Here you'll find 6 crystals that contain oxygen. For each, the band gap, volume per atom, maximum zone-centre phonon frequency without LO shift and density of states near the Fermi level were calculated with PBE in CP2K.

```json
[
  {"crystal": "Ca2TaBiO6 (P4/mmm)", "band gap (eV)": 0.000, "volume per atom (Å³)": 15.33, "max. phonon at Γ, no LO shift (cm⁻¹)": 770.70, "DOS within 0.2 eV of the Fermi level (states/eV per atom)": 0.1},
  {"crystal": "RhIrO4 (Cmmm)", "band gap (eV)": 0.000, "volume per atom (Å³)": 10.80, "max. phonon at Γ, no LO shift (cm⁻¹)": 719.25, "DOS within 0.2 eV of the Fermi level (states/eV per atom)": 0.5},
  {"crystal": "ZrHfCO (P4/mmm)", "band gap (eV)": 0.000, "volume per atom (Å³)": 12.38, "max. phonon at Γ, no LO shift (cm⁻¹)": 536.76, "DOS within 0.2 eV of the Fermi level (states/eV per atom)": 0.4},
  {"crystal": "In2O (Pn-3m)", "band gap (eV)": 0.000, "volume per atom (Å³)": 23.01, "max. phonon at Γ, no LO shift (cm⁻¹)": 255.56, "DOS within 0.2 eV of the Fermi level (states/eV per atom)": 0.6},
  {"crystal": "MnO (rock salt)", "band gap (eV)": 0.000, "volume per atom (Å³)": 11.29, "max. phonon at Γ, no LO shift (cm⁻¹)": 247.86, "DOS within 0.2 eV of the Fermi level (states/eV per atom)": 0.4},
  {"crystal": "VO (rock salt)", "band gap (eV)": 0.000, "volume per atom (Å³)": 9.22, "max. phonon at Γ, no LO shift (cm⁻¹)": 229.72, "DOS within 0.2 eV of the Fermi level (states/eV per atom)": 1.3}
]
```

On the whole, a higher density of states near the Fermi level goes along with a lower maximum zone-centre phonon frequency without LO shift in this table. Compare RhIrO4 with MnO. Although the density of states near the Fermi level of RhIrO4 is higher (0.5 states/eV per atom against 0.4 states/eV per atom), its maximum zone-centre phonon frequency without LO shift is higher, at 719.25 cm⁻¹ against 247.86 cm⁻¹.

Keep in mind that PBE usually overestimates volumes a little. The densities are then slightly lower than measured.